### A table of lattice parameter a and density for crystals of space group P-4m2 that contain selenium

Using UPET with PET-OMat-S+D3(BJ), the lattice parameter a and density were calculated for 10 crystals of space group P-4m2 that contain selenium. The table below shows what came out. The mean atomic mass is given for reference. It follows from the formula and is not something the calculations produce.

```
crystal	a (Å)	density (g/cm³)	mean atomic mass (u)
Zn3CdSe4	4.07	5.384	78.1
Mg2SeS	4.08	2.762	39.9
ZnCdSe2	4.14	5.456	83.9
Zn2TeSe	4.16	5.516	84.3
Hg2SeS	4.28	7.679	128.1
Hg2TeSe	4.51	7.809	151.9
CsMgAgSe2	4.65	4.591	84.6
CsNaMgSe2	4.72	3.552	67.6
CsKMgSe2	4.84	3.513	70.9
CsRbMgSe2	4.93	3.842	80.1
```

The density and the lattice parameter a show no clear connection in these results. A simple series shows a clear trend. In CsNaMgSe2 4.72 Å, CsKMgSe2 4.84 Å, CsRbMgSe2 4.93 Å, one element is replaced by the next one down its group, and each replacement raises the lattice parameter a. The lattice parameter a spans a range from 4.07 Å for Zn3CdSe4 up to 4.93 Å for CsRbMgSe2. These are the smallest and largest values in the table. On average, the lattice parameter a is 4.79 Å for the 4 crystals that contain caesium and 4.21 Å for all the others.